**Calculated volume per atom, band gap and formation energy for crystals that contain selenium**

The table lists volume per atom, band gap and formation energy for 8 crystals that contain selenium, calculated with RPBE in VASP.

```
crystal,structure,volume per atom (Å³),band gap (eV),formation energy (eV/atom)
Al2SeS,Pmn2_1,26.49,1.71,-0.7033
Pb2TeSe,P3m1,43.09,1.35,-0.4252
Mg2CdHgSe4,Pmm2,29.62,0.98,-0.7677
GaInSe2,P4/mmm,24.69,0.00,-0.3289
Cd2TeSe,P3m1,34.56,0.25,-0.5477
HfWSe8,P422,24.30,0.00,-0.3654
Pb7Se3S4,R-3m,29.39,0.66,-0.5132
Hg2TeSe,P3m1,35.45,0.00,-0.0394
```

Crystals with a higher formation energy mostly have a smaller band gap. The trend breaks for Pb2TeSe and Cd2TeSe. Although the formation energy of Pb2TeSe is higher, at -0.4252 eV/atom against -0.5477 eV/atom, its band gap of 1.35 eV is larger than the 0.25 eV of Cd2TeSe.